## Computed volume per atom, band gap and density across crystals of space group Pmm2

The table lists the volume per atom, band gap and density of 7 crystals of space group Pmm2, calculated with AM05 in VASP 6.6.1. The mean atomic mass in the table is taken from the chemical formula, not from the calculations.

| crystal | volume per atom (Å³) | band gap (eV) | mean atomic mass (u) | density (g/cm³) |
|---|---|---|---|---|
| TaNbRhRu5 | 14.20 | 0.0 | 110 | 12.9 |
| BaZr2PbO6 | 14.61 | 3.4 | 62 | 7.1 |
| CoNiSiGe | 11.72 | 0.0 | 55 | 7.7 |
| BaZr2SnO6 | 14.59 | 2.7 | 53 | 6.1 |
| BaZr2GeO6 | 14.40 | 3.1 | 49 | 5.6 |
| Si7Ge | 20.43 | 0.4 | 34 | 2.7 |
| BSi2N | 10.82 | 0.0 | 20 | 3.1 |

As a rule, though with exceptions, the crystals with a larger volume per atom also have a larger band gap. Si7Ge and BaZr2GeO6 run against this tendency: Si7Ge has the larger volume per atom (20.43 Å³ against 14.40 Å³), yet its band gap is smaller (0.4 eV against 3.1 eV). TaNbRhRu5 and BaZr2GeO6 have nearly the same volume per atom (14.20 Å³ and 14.40 Å³), but their band gap differs clearly: 0.0 eV against 3.1 eV. In the series BaZr2GeO6 3.1 eV, BaZr2SnO6 2.7 eV, BaZr2PbO6 3.4 eV, one element is replaced by the next one down its group, but the band gap neither rises nor falls throughout.